The table lists 8 point defects in crystals that contain sulfur with their outward shift of the neighbours, defect formation energy and gap between filled and empty levels. We calculated these values with r2SCAN+D3(BJ), using VASP 6.6.1.

```
crystal    crystal structure                                              defect  mean outward shift of neighbours (Å)  defect formation energy (eV)  gap between filled and empty levels (eV)
MoSeS                  P-6m2         Mo vacancy (next to 6 Se), cell of 23 atoms                                -0.068                         5.541                                      0.00
Sn4SeS7                   Cm   Se-on-Sn antisite (site 3 of 4), cell of 24 atoms                                -0.018                         2.651                                      1.27
BiSBr                   Pnma                  Br-on-S antisite, cell of 24 atoms                                 0.213                         0.736                                      0.00
WMoTeS3                 P3m1                 Te-on-Mo antisite, cell of 24 atoms                                 0.215                         5.075                                      0.00
BiSI                    Pnma                  Bi-on-S antisite, cell of 24 atoms                                 0.107                         2.114                                      0.20
WSeS                      Pm  W vacancy (next to 2 S and 4 Se), cell of 23 atoms                                -0.007                         5.101                                      0.08
ZrHf3S8                 C2/m          Hf vacancy (site 2 of 2), cell of 23 atoms                                 0.046                         7.656                                      1.35
W2Mo2SeS7               P3m1           S vacancy (site 2 of 7), cell of 35 atoms                                -0.007                         3.352                                      0.14
```

We separate the 3 crystals that contain molybdenum from the rest. Their mean gap between filled and empty levels is 0.05 eV, against 0.58 eV for the others. The table gives no clear link between the gap between filled and empty levels and the outward shift of the neighbours. Defect energies are for neutral defects. Atoms are exchanged with the pure elements.